Data set: films that contain lithium and their ionisation energy, surface energy and minimum direct gap

Below are 11 films that contain lithium. Their ionisation energy, surface energy and minimum direct gap were computed at the PBEsol level with VASP.

```
crystal          crystal structure    film  ionisation energy (eV)  surface energy (J/m²)  minimum direct gap (eV)
Li2ZrF6(10-10)               P-31m   4.3 Å                    8.69                   0.29                     6.85
Li2TaNbO6(010)                Amm2  13.1 Å                    7.71                   0.19                     3.38
Li3AlGa2O6(010)               C2/m   8.6 Å                    5.83                   1.71                     2.71
Li2Ga2Se3S(010)                 Cm   7.9 Å                    5.64                   0.22                     1.37
LiSbTe2(10-10)               P-3m1   7.4 Å                    5.02                   0.31                     0.94
Li5AlO4(010)                  Pmmn   9.6 Å                    4.90                   1.04                     3.28
Li2Se(111)            antifluorite  10.3 Å                    4.56                   0.33                     3.18
RbLiS(100)                  P4/nmm  13.1 Å                    3.85                   0.41                     2.40
Li9BiSb2(001)                 Immm  13.9 Å                    3.71                   0.60                     0.79
Li4WO4(101)                   I4/m   5.8 Å                    3.64                   0.54                     1.39
CaLiN(010)                    Pnma   7.3 Å                    3.05                   1.05                     0.91
```

Of all the crystals, Li2ZrF6(10-10) has the largest minimum direct gap, with 6.85 eV. At the other end stands Li9BiSb2(001), with 0.79 eV. The ionisation energy and the minimum direct gap go roughly hand in hand here. A higher ionisation energy generally comes with a larger minimum direct gap. An exception to the trend: Li2Ga2Se3S(010) has a higher ionisation energy than Li2Se(111) (5.64 eV against 4.56 eV), but a smaller minimum direct gap (1.37 eV against 3.18 eV).